**Substitution energy, change in volume per atom and density of states near the Fermi level of zirconium-doped crystals**

We start with a table of 17 zirconium-doped crystals. Its columns show the substitution energy, change in volume per atom and density of states near the Fermi level, each calculated with VASP 6.6.1 at the PBE level.

| crystal | crystal structure | defect | substitution energy (eV) | change in volume (%) | DOS within 0.4 eV of the Fermi level (states/eV per atom) |
|---|---|---|---|---|---|
| SrAl4 | I4/mmm | Zr-doped, cell of 25 atoms | 1.9 | -4.0 | 0.44 |
| YGa5Co | P4/mmm | Zr-doped, cell of 28 atoms | 0.3 | -1.8 | 0.35 |
| YFe2 | cubic Laves | Zr-doped, cell of 24 atoms | -0.6 | -1.2 | 0.93 |
| YSc5N6 | P-3m1 | Zr-doped, cell of 36 atoms | -0.4 | 0.1 | 0.07 |
| Hf3Ge2 | P4/mbm | Zr-doped, cell of 30 atoms | -0.2 | 0.2 | 0.64 |
| Hf2Cu | I4/mmm | Zr-doped, cell of 27 atoms | 0.0 | 0.2 | 0.60 |
| Hf2Ta2CN3 | P-6m2 | Zr-doped, cell of 32 atoms | 0.0 | 0.2 | 0.31 |
| HfMoC | P3m1 | Zr-doped, cell of 27 atoms | 0.2 | 0.3 | 0.62 |
| YInN2 | P4/mmm | Zr-doped, cell of 32 atoms | -4.4 | 0.4 | 0.08 |
| TaP | WC type | Zr-doped, −1.2% biaxial strain in the (0001) plane, cell of 36 atoms | -0.2 | 0.5 | 0.22 |
| Ti | hcp | Zr-doped, cell of 36 atoms | 0.2 | 1.0 | 1.26 |
| TaCo2 | cubic Laves | Zr-doped, cell of 24 atoms | -0.2 | 1.1 | 1.43 |
| TiAu | P4/nmm | Zr-doped, cell of 32 atoms | -0.1 | 1.2 | 0.63 |
| TiFeSb | half-Heusler | Zr-doped, cell of 24 atoms | -0.1 | 1.4 | 0.90 |
| TiAl4Cu | P4/nmm | Zr-doped, cell of 24 atoms | -0.2 | 1.7 | 0.67 |
| TiCrAlC | P6_3mc | Zr-doped, cell of 32 atoms | 0.7 | 1.8 | 0.58 |
| Hf2TiCN2 | P-3m1 | Zr-doped, cell of 24 atoms | -0.2 | 2.0 | 0.34 |

If you compare the density of states near the Fermi level with the change in volume per atom, you will not find any clear pattern here. We treat the defects as neutral, and the energies assume that atoms are exchanged with the pure elements.